### Films with (11-20) faces: band gap, ionisation energy and electron affinity

Below are band gap, ionisation energy and electron affinity for 12 films with (11-20) faces. They come from calculations with PBEsol, carried out in Quantum ESPRESSO. The crystal structures had been relaxed with PBE before these calculations.

| crystal | crystal structure | film | band gap (eV) | ionisation energy (eV) | electron affinity (eV) |
|---|---|---|---|---|---|
| Na2BrCl(11-20) | R-3m | 10.4 Å | 3.80 | 6.042 | 2.24 |
| LaYO3(11-20) | P3m1 | 7.6 Å | 2.88 | 4.244 | 1.36 |
| Y2O3(11-20) | P-3m1 | 5.5 Å | 2.19 | 3.895 | 1.71 |
| Si3Sn(11-20) | P3m1 | 8.1 Å, H-capped | 1.45 | 4.760 | 3.31 |
| CuAgCl2(11-20) | P3m1 | 3.9 Å | 1.41 | 5.217 | 3.81 |
| Li2ZnCdP2(11-20) | R3m | 4.2 Å | 1.41 | 4.247 | 2.84 |
| Cs2PdC2(11-20) | P-3m1 | 11.5 Å | 1.16 | 2.263 | 1.10 |
| Li3LaSeC(11-20) | P3m1 | 6.1 Å | 0.95 | 3.203 | 2.25 |
| ZrSiC2(11-20) | R3m | 9.9 Å | 0.75 | 3.662 | 2.91 |
| TiSiC2(11-20) | R3m | 9.6 Å | 0.74 | 4.284 | 3.54 |
| GeTe(11-20) | R3m | 4.2 Å | 0.52 | 4.666 | 4.15 |
| B2SbP(11-20) | P3m1 | 8.7 Å | 0.35 | 4.912 | 4.56 |

In most pairs of crystals, the one with the larger band gap has the smaller electron affinity. For Na2BrCl(11-20) and Cs2PdC2(11-20) the order is different: Na2BrCl(11-20) has the larger band gap (3.80 eV versus 1.16 eV), while its electron affinity (2.24 eV) is larger than that of Cs2PdC2(11-20) (1.10 eV). The band gap is largest for Na2BrCl(11-20), with 3.80 eV, and smallest for B2SbP(11-20), with 0.35 eV.